**The maximum atomic spin moment and gap between filled and empty levels of point defects in crystals that contain aluminium**

The table below lists the maximum atomic spin moment and gap between filled and empty levels of 10 point defects in crystals that contain aluminium. All values were calculated with r2SCAN in the unnamed plane-wave code. The calculations start from structures that were relaxed earlier with PBE.

| crystal | crystal structure | defect | max. spin moment of an atom (μB) | gap between filled and empty levels (eV) |
|---|---|---|---|---|
| GaAlN2 | P3m1 | 12.5% Mn, +2% biaxial strain in the (0001) plane | 3.2 | 0.033 |
| Al2Ru | Fddd | Co-doped, cell of 24 atoms | 0.9 | 0.034 |
| Al2GaInO6 | Cm | Al vacancy (6-fold site), cell of 29 atoms | 0.6 | 0.315 |
| TaAlN2O | Cc | Al vacancy, cell of 39 atoms | 0.6 | 0.000 |
| AlGaGeO5 | Pc | Al vacancy (5-fold site), cell of 31 atoms | 0.6 | 0.244 |
| AlGa5N6 | Cm | Ga vacancy (site 4 of 5), cell of 23 atoms | 0.5 | 0.128 |
| NaAlO2 | R-3m | Al vacancy, cell of 51 atoms | 0.4 | 0.200 |
| Al5As3P2 | R3m | Al vacancy (site 3 of 5), cell of 69 atoms | 0.3 | 0.223 |
| Al2S3 | Cc | I-doped, cell of 30 atoms | 0.2 | 0.635 |
| LaYAl2O6 | R32 | Sn-doped, cell of 40 atoms | 0.1 | 0.670 |

The maximum atomic spin moment ranges from 0.1 μB for Sn-doped LaYAl2O6 to 3.2 μB for GaAlN2 with 12.5% Mn. The maximum atomic spin moment mostly runs against the gap between filled and empty levels, so that a larger gap between filled and empty levels tends to come with a smaller maximum atomic spin moment. One exception is the Al vacancy in Al2GaInO6 compared with the Al vacancy in NaAlO2: its gap between filled and empty levels is larger, 0.315 eV against 0.200 eV, but its maximum atomic spin moment of 0.6 μB is larger than the 0.4 μB of the Al vacancy in NaAlO2. Likewise, Co-doped Al2Ru has a larger gap between filled and empty levels than the Al vacancy in TaAlN2O (0.034 eV and 0.000 eV), while its maximum atomic spin moment is larger than that of the Al vacancy in TaAlN2O (0.9 μB and 0.6 μB). Among the crystals, 3 contain nitrogen. Their mean maximum atomic spin moment is 1.4 μB, compared with 0.4 μB for the remaining ones.